# Maximum gap near the Fermi level, distance to the site's neighbours and change in volume per atom of point defects in crystals that contain lithium

Calculated maximum gap near the Fermi level, distance to the site's neighbours and change in volume per atom for 11 point defects in crystals that contain lithium follow. Method: PBE, program: VASP 6.6.1.

| crystal | crystal structure | defect | max. gap near the Fermi level (eV) | mean distance to neighbours (Å) | change in volume (%) |
|---|---|---|---|---|---|
| NaLiCu2Se2 | P4mm | 12.5% Br | 0.2 | 3.24 | 15.054 |
| Li3Sb | Fm-3m | 4.17% Pb | 0.7 | 2.92 | 4.580 |
| Li2ZnCdP2 | P-4m2 | 6.25% Pb | 0.8 | 2.75 | 4.512 |
| Li2ZnSnO4 | C2/m | 25% Mg | 1.4 | 2.16 | 4.386 |
| NaLiC2 | Imm2 | Ca-doped, cell of 32 atoms | 3.0 | 2.54 | 2.565 |
| SrLi4S2Br2 | P4/mmm | Hg-doped, cell of 36 atoms | 1.3 | 2.71 | 1.997 |
| LiSnCl3 | R3c | Mg-doped, cell of 30 atoms | 2.4 | 2.54 | 0.874 |
| Li2HfMoO6 | R3 | W-doped, cell of 40 atoms | 2.5 | 1.94 | 0.045 |
| Li3LaSbP | P3m1 | 8.33% Mg | 0.3 | 2.93 | -0.363 |
| LiH | rock salt | Co-doped, cell of 54 atoms | 1.0 | 1.79 | -1.367 |
| LiYS2 | R-3m | 25% Ti | 1.2 | 2.56 | -5.086 |

In most pairs of crystals, the one with the larger maximum gap near the Fermi level has the smaller distance to the site's neighbours. Compare Ca-doped NaLiC2 and Co-doped LiH: maximum gap near the Fermi level is 3.0 eV and 1.0 eV, distance to the site's neighbours is 2.54 Å and 1.79 Å. So Ca-doped NaLiC2 has the larger maximum gap near the Fermi level but the larger distance to the site's neighbours. Of all entries, Ca-doped NaLiC2 shows the largest maximum gap near the Fermi level (3.0 eV) and NaLiCu2Se2 with 12.5% Br the smallest (0.2 eV).